# Calculated net spin moments per atom of crystals of space group I-42m

This exercise uses calculated data for 11 crystals of space group I-42m. The table gives net spin moments per atom, obtained with PBE in VASP. The crystal structures were relaxed beforehand with PBEsol. Note on the mass column: it comes from the formula alone, not from the calculations.

<table>
<tr><th>crystal</th><th>mean atomic mass (u)</th><th>net moment per atom (μB)</th></tr>
<tr><td>Li2MnSnS4</td><td>39.47</td><td>0.62</td></tr>
<tr><td>MnAu2SnS4</td><td>86.98</td><td>0.58</td></tr>
<tr><td>MnCu2SnS4</td><td>53.62</td><td>0.61</td></tr>
<tr><td>MnAg2SnS4</td><td>64.70</td><td>0.62</td></tr>
<tr><td>SrCaRu2O6</td><td>42.58</td><td>0.36</td></tr>
<tr><td>La4Mn3FeSi4</td><td>74.05</td><td>0.43</td></tr>
<tr><td>FeAg2SnS4</td><td>64.82</td><td>0.50</td></tr>
<tr><td>CoAg2SnS4</td><td>65.20</td><td>0.37</td></tr>
<tr><td>MnFeCo6Ni6Pt2</td><td>75.42</td><td>1.21</td></tr>
<tr><td>SrRu2PbO6</td><td>59.30</td><td>0.32</td></tr>
<tr><td>Fe2Co6Ni6PdPt</td><td>69.93</td><td>1.21</td></tr>
</table>

Look at MnCu2SnS4 0.61 μB, MnAg2SnS4 0.62 μB, MnAu2SnS4 0.58 μB. The crystals differ only in one element, which descends its group. The net spin moment per atom neither rises nor falls all the way. We look for a trend between the mean atomic mass and the net spin moment per atom. This table shows none. Take La4Mn3FeSi4 (mean atomic mass 74.05 u) and MnFeCo6Ni6Pt2 (mean atomic mass 75.42 u). These values are close. The net spin moments per atom, 0.43 μB and 1.21 μB, are not.